Here we turn to 12 films with (11-20) faces. Their electron affinity and band gap, as listed in the table, come from calculations with HSE06@PBE performed in GPAW. The structures used here are those obtained from a preceding relaxation with PBEsol.

```
crystal           crystal structure                    film  electron affinity (eV)  band gap (eV)
AlGaSbP(11-20)                  R3m                   8.2 Å                     3.9           1.43
GaInN2(11-20)                     –  8 Å, In at the surface                     4.5           1.68
Al2AsP(11-20)                   R3m                  15.8 Å                     4.2           1.74
Al2GaInP4(11-20)               P3m1                   5.9 Å                     4.2           1.84
K2Be2AsP(11-20)               P-6m2                   7.6 Å                     1.8           2.31
Ga2AsP(11-20)                   R3m                   3.9 Å                     3.4           2.38
AlGa2As2P(11-20)               P3m1                   4.0 Å                     3.4           2.47
ZnSiN2(11-20)                  P3m1                   7.6 Å                     3.7           2.53
SiGe2(11-20)                   P3m1         4.0 Å, H-capped                     2.6           2.80
LaYO3(11-20)                   P3m1                   7.6 Å                     1.1           4.27
YAlO3(11-20)                      –   8 Å, O at the surface                     2.1           5.66
CaHfO2F2(11-20)                 R3m                   3.7 Å                     1.3           5.77
```

The largest band gap in the table, 5.77 eV, belongs to CaHfO2F2(11-20), whereas AlGaSbP(11-20) has the smallest, 1.43 eV. Where the band gap is larger, the electron affinity is usually smaller.

A comparison of ZnSiN2(11-20) with K2Be2AsP(11-20) runs the other way. With 2.53 eV against 2.31 eV, the band gap of ZnSiN2(11-20) is larger, while its electron affinity, 3.7 eV against 1.8 eV, is larger. Splitting the table, one finds a mean band gap of 5.23 eV among the 3 crystals that contain oxygen and of 2.13 eV among the others.